**Minimum direct gap and electron affinity of films that contain arsenic**

Below are minimum direct gap and electron affinity of 9 films that contain arsenic. All values were calculated in GPAW with r2SCAN. The structures used here were relaxed with LDA in advance.

| crystal | crystal structure | film | minimum direct gap (eV) | electron affinity (eV) |
|---|---|---|---|---|
| Ga3SbAsP(11-20) | P3m1 | 6.0 Å | 0.52 | 4.838 |
| BeGeAs2(11-20) | R3m | 7.6 Å | 0.88 | 4.779 |
| GaAs(110) | Pa-3 | 9.7 Å | 0.65 | 4.250 |
| Ga3AsP2(100) | I-4m2 | 7.7 Å | 1.91 | 4.104 |
| Al2BiAs(11-20) | R3m | 8.4 Å | 1.40 | 3.987 |
| GaInAsP(11-20) | R3m | 8.1 Å | 1.76 | 3.886 |
| Ga3AlAs4(010) | Cm | 9.9 Å | 1.93 | 3.829 |
| GaAlAs2(010) | Cm | 17.9 Å | 1.79 | 3.786 |
| GaInBiAs(11-20) | P3m1 | 4.3 Å | 1.62 | 3.488 |

A larger electron affinity tends to go with a smaller minimum direct gap, with some exceptions. Ga3AsP2(100) is an exception: its electron affinity is larger than that of GaInBiAs(11-20) (4.104 eV against 3.488 eV), yet its minimum direct gap is larger (1.91 eV against 1.62 eV). The electron affinity ranges from 3.488 eV for GaInBiAs(11-20) to 4.838 eV for Ga3SbAsP(11-20).